For 12 crystals of space group Pmm2, the densities of states near the Fermi level were calculated with rev-vdW-DF2 using Quantum ESPRESSO 7.5, and the results are collected in the following table. While the other quantities were calculated, the mean atomic mass is obtained simply from the formula.

```
crystal,mean atomic mass (u),DOS within 0.2 eV of the Fermi level (states/eV per atom)
Cd4TeSeS2,90.04,0.163
TiPbTeO2,82.93,0.107
FeCoPI,68.16,0.580
Zn4Se3S,66.31,0.171
TiNbPb2O6,65.12,0.256
Ba2NbSbO6,58.53,0.130
FeCoPBr,56.41,0.685
FeCoPCl,45.30,0.651
AlB3Sb2N2,41.37,0.106
B3SbN4,26.28,0.218
Si3GeC4,25.62,0.185
InB3N4,25.41,0.095
```

Of all the entries, InB3N4 shows the lowest density of states near the Fermi level and FeCoPBr the highest, with values of 0.095 states/eV per atom and 0.685 states/eV per atom respectively. Knowing the density of states near the Fermi level of a crystal in this table does not allow a reliable guess at its mean atomic mass.